Mean nearest-neighbour distance and minimum direct gap calculated for crystals of two elements

The following table reports calculated mean nearest-neighbour distance and minimum direct gap for 12 crystals of two elements, obtained with PBEsol+SOC in VASP 6.6.1.

```
crystal	structure	mean nearest-neighbour distance (Å)	minimum direct gap (eV)
SnTe	rock salt	3.145	0.235
SnSe	rock salt	2.973	0.202
MgTe	wurtzite	2.789	2.122
Ca2C	antifluorite	2.688	0.151
MgSe	wurtzite	2.569	2.422
ThO2	fluorite	2.407	4.402
Mg2C	antifluorite	2.349	1.490
HfO2	fluorite	2.174	3.734
HfO2	P4_2/nmc	2.056	4.649
SnO2	Fd-3m	1.914	1.615
SiC	P-6m2	1.758	2.652
SiO2	Fd-3m	1.610	5.473
```

The mean nearest-neighbour distance ranges from 1.610 Å for SiO2 to 3.145 Å for SnTe. A larger mean nearest-neighbour distance is, for most of the crystals, accompanied by a smaller minimum direct gap. Comparing ThO2 and SnO2 shows a deviation from this behaviour, since ThO2 combines a larger mean nearest-neighbour distance (2.407 Å against 1.914 Å) with a minimum direct gap that is larger (4.402 eV against 1.615 eV).